This entry collects the basal-plane thermal expansion coefficient at 300 K, elastic constant C11 and basal-plane lattice thermal conductivity at 300 K of 7 crystals of space group P4/nmm. The values are results of PBEsol calculations performed with Quantum ESPRESSO.

| crystal | basal-plane thermal expansion coefficient at 300 K (×10⁻⁶/K) | C11 (GPa) | basal-plane lattice thermal conductivity at 300 K (W/(m K)) |
|---|---|---|---|
| LiBeP | 17 | 180 | 12 |
| LiBeAs | 17 | 159 | 13 |
| NaZnP | 20 | 116 | 4 |
| NaZnAs | 21 | 101 | 3 |
| SrClF | 26 | 93 | 3 |
| BaClF | 26 | 77 | 3 |
| KLiTe | 29 | 43 | 3 |

The basal-plane thermal expansion coefficient at 300 K generally decreases as the elastic constant C11 increases. Where the elastic constant C11 is higher, the basal-plane thermal expansion coefficient at 300 K is for the most part smaller. The highest elastic constant C11 in the table belongs to LiBeP (180 GPa). The lowest is that of KLiTe (43 GPa).